# Density and mean nearest-neighbour distance of crystals with the antifluorite structure

The table below lists the density and mean nearest-neighbour distance of 9 crystals with the antifluorite structure, calculated with PET-OMAD-S in UPET 0.3.1. The mean atomic mass is obtained from the formula of each compound and is therefore not an outcome of the calculations.

```
crystal  density (g/cm³)  mean nearest-neighbour distance (Å)  mean atomic mass (u)
K2Se                2.37                                3.296                 52.39
Sr2Si               3.17                                3.259                 67.78
Li2Sn               3.25                                2.802                 44.20
Rb2Se               3.30                                3.443                 83.30
Al2Pd               5.21                                2.550                 53.46
Ge2Sn               5.86                                2.897                 87.99
In2Cd               7.13                                2.957                114.02
Al2Pt               8.07                                2.553                 83.01
Rh2P                9.56                                2.373                 78.93
```

The crystals Rb2Se and Rh2P mark the two ends of the range in mean nearest-neighbour distance, with 3.443 Å and 2.373 Å, respectively. Ordering the crystals by density shows that the mean nearest-neighbour distance mostly runs the other way. Those with a higher density usually have a smaller mean nearest-neighbour distance. The trend does not hold for all pairs. The density of Rb2Se is higher than that of Sr2Si (3.30 g/cm³ against 3.17 g/cm³), but its mean nearest-neighbour distance is larger (3.443 Å against 3.259 Å). The crystals Li2Sn and Rb2Se have nearly the same density (3.25 g/cm³ and 3.30 g/cm³) but clearly different values of mean nearest-neighbour distance (2.802 Å and 3.443 Å).